The table lists the minimum direct gap and effective electron mass of 11 sheets that contain gallium, calculated with r2SCAN+D3(BJ) in VASP 6.6.1.

```
crystal	form	minimum direct gap (eV)	electron mass (mₑ)
GaInS2	single layer	2.54	0.23
GaInSe2	single layer	2.11	0.17
GaIn3Se4	2 layers	1.50	0.17
Ga3InSe4	2 layers	1.80	0.16
GaIn3Te4	3 layers	0.99	0.17
Ga3In3Te2Se4	single layer	1.68	0.19
Ga2In2Se3S	single layer	2.27	0.18
Ga4SeS3	3 layers	2.12	0.24
GaTeCl	2 layers	2.75	0.31
Ga4Se3S	single layer	2.64	0.28
Ga3In3TeSe5	single layer	2.15	0.20
```

On the whole, the minimum direct gap is larger where the effective electron mass is larger. The tendency does not hold for GaIn3Se4 and Ga3InSe4: GaIn3Se4 has the larger effective electron mass, 0.17 mₑ against 0.16 mₑ, but a smaller minimum direct gap, 1.50 eV against 1.80 eV. Compare Ga3In3Te2Se4 and GaInSe2 as well. The effective electron mass of Ga3In3Te2Se4 (0.19 mₑ) is larger than that of GaInSe2 (0.17 mₑ), while the minimum direct gap of Ga3In3Te2Se4 is smaller, with 1.68 eV against 2.11 eV.